### Crystals of space group P4/mmm: elastic constant C13, Young's modulus and formation energy

For 11 crystals of space group P4/mmm, the elastic constant C13, Young's modulus and formation energy were calculated at the PBEsol level using VASP. The results are collected in the following table.

| crystal | C13 (GPa) | Young's modulus (GPa) | formation energy (eV/atom) |
|---|---|---|---|
| Ta3NbC4 | 124.32 | 533.34 | -0.666 |
| TaNbB2 | 88.50 | 418.83 | -0.657 |
| TaNbSi4 | 107.39 | 333.11 | -0.533 |
| CuPt2W | 206.00 | 313.85 | -0.281 |
| TaMo2 | 166.60 | 284.08 | -0.154 |
| BaSr2Hf3O9 | 78.94 | 264.48 | -3.479 |
| Al2CoPt | 167.31 | 183.64 | -0.781 |
| TiIn | 81.37 | 156.62 | -0.220 |
| Mg5ZnS6 | 45.40 | 133.95 | -1.328 |
| NaCdO2 | 48.19 | 112.25 | -0.926 |
| Al2SbP | 41.71 | 60.52 | -0.009 |

The highest elastic constant C13 in the table belongs to CuPt2W, with 206.00 GPa. The lowest belongs to Al2SbP, with 41.71 GPa. The elastic constant C13 and the Young's modulus tend to rise together: where the elastic constant C13 is higher, the Young's modulus is usually higher too. Compare Al2CoPt and TaNbB2: the elastic constant C13 is 167.31 GPa for Al2CoPt and 88.50 GPa for TaNbB2, so Al2CoPt has the higher elastic constant C13. Its Young's modulus, however, is lower: 183.64 GPa against 418.83 GPa.